Using GPAW 26.7.0 at the r2SCAN level, we calculated the density, mean nearest-neighbour distance and minimum direct gap of 10 crystals that contain platinum. The values are listed below.

```
crystal                density (g/cm³)  mean nearest-neighbour distance (Å)  minimum direct gap (eV)
HfPtSn2Se8 (C2/m)                6.609                                 2.60                     0.49
PtP2 (C2/c)                      8.394                                 2.26                     0.49
YPtSb (half-Heusler)             9.447                                 2.85                     0.52
Cs2PdPt2Se4 (Fmmm)               6.688                                 2.75                     1.02
Tl2PtCl6 (Fm-3m)                 5.749                                 2.58                     1.81
ZrPtSi (half-Heusler)            9.164                                 2.64                     2.12
BaSrPt2O6 (P-6m2)                7.989                                 2.18                     2.32
K2PtF6 (P-3m1)                   4.893                                 2.13                     3.18
Cs2PtF6 (P-3m1)                  5.693                                 2.21                     3.28
Na2PtH6 (Fm-3m)                  4.316                                 1.84                     4.73
```

The mean nearest-neighbour distance and the density broadly move together. A crystal with a larger mean nearest-neighbour distance will usually have a higher density, though not always. Tl2PtCl6 and BaSrPt2O6 go against this tendency. The mean nearest-neighbour distance is larger for Tl2PtCl6 (2.58 Å) than for BaSrPt2O6 (2.18 Å), whereas the density of Tl2PtCl6, 5.749 g/cm³, is lower than that of BaSrPt2O6, 7.989 g/cm³. A similar mean nearest-neighbour distance does not imply a similar density. For HfPtSn2Se8 and ZrPtSi the mean nearest-neighbour distances are 2.60 Å and 2.64 Å, whereas the densities are 6.609 g/cm³ and 9.164 g/cm³. Calculations of this kind do not tell us whether all of these crystals can actually be made, and some of them exist only on paper.